### Computed longitudinal speed of sound and Young's modulus of crystals of space group Cm that contain tin

We run PET-OMat-S calculations in UPET on 16 crystals of space group Cm that contain tin and collect their longitudinal speed of sound and Young's modulus in the table below. We don't compute the mean atomic mass. It follows directly from the chemical formula.

```
crystal,longitudinal speed of sound (km/s),mean atomic mass (u),Young's modulus (GPa)
CaCu2SnSe3S,3.8,69,34.2
Ge2SnTe2Se,2.9,100,40.2
Si2GeSn5,4.1,90,68.7
SiGe5Sn6,4.0,92,68.9
Si8GeSn3,5.1,54,71.5
Ni3Au2Sn2,3.6,115,75.2
Si7Sn5,4.9,66,83.5
Si3GeSn2,5.1,66,94.1
Ni3Sn2BiSb,3.9,106,97.4
Si7Ge4Sn3,5.3,60,102.0
Si6Ge3Sn2C,5.6,53,104.8
GeSn3C2,4.8,75,117.7
Si9Sn,7.2,37,128.1
Si14GeSn,7.3,37,132.2
Si5GeSnC3,6.5,37,151.3
Si4GeSn2C5,7.6,40,246.4
```

- Young's modulus and longitudinal speed of sound tend to move together here: a higher Young's modulus usually comes with a higher longitudinal speed of sound.
- Not every pair follows it. Ni3Sn2BiSb has a Young's modulus of 97.4 GPa and Si8GeSn3 one of 71.5 GPa, but the longitudinal speed of sound of Ni3Sn2BiSb is 3.9 km/s, which is lower than the 5.1 km/s of Si8GeSn3.
- We also see it for Ni3Au2Sn2 compared with Si2GeSn5: Ni3Au2Sn2 has the higher Young's modulus, 75.2 GPa to 68.7 GPa, while its longitudinal speed of sound of 3.6 km/s is lower than the 4.1 km/s we get for Si2GeSn5.